### Formation energy and elastic constant C33 across crystals of space group P4mm

All values in the following table come from PET-MAD-S 1.6 calculations in UPET and give the formation energy and elastic constant C33 of 10 crystals of space group P4mm.

```
crystal     formation energy (eV/atom)  C33 (GPa)
ZnIrRuSn                         −0.09        314
TaWSi2Ge2                        −0.14        401
BaSn2AsP                         −0.30         49
NaSr2SiCl                        −0.88         32
Zr2Ge2PI                         −0.76         29
NaSr2SiI                         −0.72         28
SrHfCu2Sb4                       −0.43         71
Nb2W2CN                          −0.61        484
NaSr2SiBr                        −0.82         26
TiTaAlRh                         −0.45        205
```

The formation energy ranges from −0.88 eV/atom for NaSr2SiCl up to −0.09 eV/atom for ZnIrRuSn. Crystals with a higher elastic constant C33 mostly have a higher formation energy as well, although the trend is not strict. One exception to this is Nb2W2CN, which has a higher elastic constant C33 than BaSn2AsP (484 GPa against 49 GPa), yet its formation energy of −0.61 eV/atom is lower than the −0.30 eV/atom of BaSn2AsP. A clean trend appears in the series NaSr2SiCl −0.88 eV/atom, NaSr2SiBr −0.82 eV/atom, NaSr2SiI −0.72 eV/atom: as one element is exchanged for the next one down its group, the formation energy goes up at each step. Taken as a group, the 3 crystals that contain sodium have a mean formation energy of −0.81 eV/atom, the others one of −0.40 eV/atom.